**Table of volume per atom and density: crystals of two elements**

Logged here are 12 crystals of two elements with their volume per atom and density, computed at the PBE+D3 level using GPAW. The mean atomic mass is not a calculated result. It follows directly from the formula.

```json
[
  {"crystal": "CsI (CsCl type)", "mean atomic mass (u)": 129.9, "volume per atom (Å³)": 50.7, "density (g/cm³)": 4.3},
  {"crystal": "FeI2 (CdI2 type)", "mean atomic mass (u)": 103.2, "volume per atom (Å³)": 31.3, "density (g/cm³)": 5.5},
  {"crystal": "NbRh (Pmma)", "mean atomic mass (u)": 97.9, "volume per atom (Å³)": 15.4, "density (g/cm³)": 10.5},
  {"crystal": "SnSe2 (CdI2 type)", "mean atomic mass (u)": 92.2, "volume per atom (Å³)": 26.9, "density (g/cm³)": 5.7},
  {"crystal": "MoSe2 (P6_3/mmc)", "mean atomic mass (u)": 84.6, "volume per atom (Å³)": 20.4, "density (g/cm³)": 6.9},
  {"crystal": "TaS2 (CdI2 type)", "mean atomic mass (u)": 81.7, "volume per atom (Å³)": 19.1, "density (g/cm³)": 7.1},
  {"crystal": "TaS2 (P6_3/mmc)", "mean atomic mass (u)": 81.7, "volume per atom (Å³)": 19.1, "density (g/cm³)": 7.1},
  {"crystal": "HfS2 (CdI2 type)", "mean atomic mass (u)": 80.9, "volume per atom (Å³)": 22.4, "density (g/cm³)": 6.0},
  {"crystal": "NdN (rock salt)", "mean atomic mass (u)": 79.1, "volume per atom (Å³)": 15.6, "density (g/cm³)": 8.4},
  {"crystal": "GaAs (wurtzite)", "mean atomic mass (u)": 72.3, "volume per atom (Å³)": 23.5, "density (g/cm³)": 5.1},
  {"crystal": "TiSe (CsCl type)", "mean atomic mass (u)": 63.4, "volume per atom (Å³)": 15.8, "density (g/cm³)": 6.7},
  {"crystal": "CuO (NiAs type)", "mean atomic mass (u)": 39.8, "volume per atom (Å³)": 9.5, "density (g/cm³)": 7.0}
]
```

Density runs from 4.3 g/cm³ for CsI up to 10.5 g/cm³ for NbRh. On the whole, crystals with a higher density have a smaller volume per atom. The tendency is not without exceptions. It does not hold for NdN against CuO: density 8.4 g/cm³ against 7.0 g/cm³, but volume per atom 15.6 Å³ against 9.5 Å³, so the volume per atom of NdN is larger. The higher density of NdN comes entirely from its heavier atoms (79.1 u on average, against 39.8 u for CuO), which more than make up for the larger volume per atom.